This table holds maximum zone-centre phonon frequency without LO shift, Young's modulus and elastic constant C11 for 20 crystals of four elements. The values come from SevenNet-l3i5 calculations run in SevenNet.

| crystal | max. phonon at Γ, no LO shift (cm⁻¹) | Young's modulus (GPa) | C11 (GPa) |
|---|---|---|---|
| Hf2SiGeO8 (I-4) | 813.48 | 238.5 | 385.8 |
| Rb3Ta2NbO9 (P-3m1) | 796.67 | 279.7 | 322.0 |
| NaNb2BiO6 (Fm-3m) | 792.34 | 146.0 | 329.5 |
| LiLaTi2O6 (P4/mmm) | 772.23 | 211.4 | 306.9 |
| TaNbCrC3 (I4mm) | 764.98 | 389.5 | 542.1 |
| HfNbPb2O6 (I4/m) | 709.01 | 133.1 | 211.0 |
| ZnGa4CdO8 (F-43m) | 702.39 | 153.8 | 207.4 |
| Ba2TiPbO6 (Fm-3m) | 686.78 | 194.1 | 235.7 |
| MnCr4FeB4 (P4/m) | 635.97 | 371.0 | 443.7 |
| Mg2GaInO5 (P6_3/mmc) | 630.17 | 135.0 | 201.0 |
| Fe2RuSbO6 (R3) | 568.13 | 149.4 | 298.2 |
| BeHg2Te2Se (I-4m2) | 415.32 | 41.3 | 68.1 |
| Al3AgAs2Se2 (P-4m2) | 373.95 | 41.5 | 92.2 |
| In6Sb3As2P (P31m) | 296.76 | 44.7 | 66.3 |
| Mg4Te2SeS (P4/mmm) | 272.11 | 69.9 | 99.6 |
| Li2TaNbSe6 (R3) | 269.11 | 30.9 | 55.1 |
| MgZn2CdTe4 (P3m1) | 244.78 | 39.4 | 57.5 |
| NbCo3Cu3Ru (P-4m2) | 240.81 | 129.8 | 252.1 |
| Cs2CuPBr6 (P4/mmm) | 227.93 | 34.8 | 55.1 |
| MnCoPd3Pt3 (P-4m2) | 222.19 | 199.6 | 263.3 |

Crystals with a higher elastic constant C11 mostly have a higher Young's modulus as well. Compare NaNb2BiO6 with MnCoPd3Pt3. With 329.5 GPa, NaNb2BiO6 has a higher elastic constant C11 than MnCoPd3Pt3 (263.3 GPa), and still its Young's modulus of 146.0 GPa is lower than that of MnCoPd3Pt3, which is 199.6 GPa. A mean elastic constant C11 of 78.8 GPa holds for the 4 crystals that contain selenium, compared with 261.1 GPa for the others.